**Table of change in volume per atom and distance to the site's neighbours for point defects in crystals that contain germanium**

Calculated quantities: change in volume per atom and distance to the site's neighbours. Set: 12 point defects in crystals that contain germanium. Method: r2SCAN+rVV10. Program: unnamed code.

```
crystal	crystal structure	defect	change in volume (%)	mean distance to neighbours (Å)
Ge3N4	P6_3/m	16.7% Ni	0.47	1.847
GeO2	rutile	12.5% Pb	6.03	2.084
SiGe	zinc blende	Ni-doped, cell of 54 atoms	-0.49	2.298
Si2GeSn	Pm	In-doped, +1.5% biaxial strain in the (010) plane, cell of 32 atoms	-0.24	2.586
Ge2Sb2Te5	P-3m1	P-doped, cell of 36 atoms	-0.51	2.634
GeS2	P4_2/nmc	I-doped, cell of 24 atoms	5.75	2.709
GeSb2Te4	R3m	Rh-doped, cell of 49 atoms	-1.99	2.709
Ge4TeSe2S	Pm	Bi-doped, cell of 32 atoms	0.27	2.797
GeS	P2_1/m	12.5% Pb	3.46	2.839
Ge4SnTe4S	R3m	I-doped, cell of 30 atoms	0.68	3.031
Sc2Ge2Te5	P-3m1	Sn-doped, cell of 36 atoms	0.60	3.085
GeAs2Te4	R-3m	7.14% Bi	2.39	3.107
```

From these data, no systematic connection between distance to the site's neighbours and change in volume per atom can be stated. The largest change in volume per atom in the table belongs to GeO2 with 12.5% Pb (6.03 %), the smallest to Rh-doped GeSb2Te4 (-1.99 %). Of the crystals in the table, 6 contain tellurium. Their mean change in volume per atom is 0.24 %, compared with 2.50 % for the others.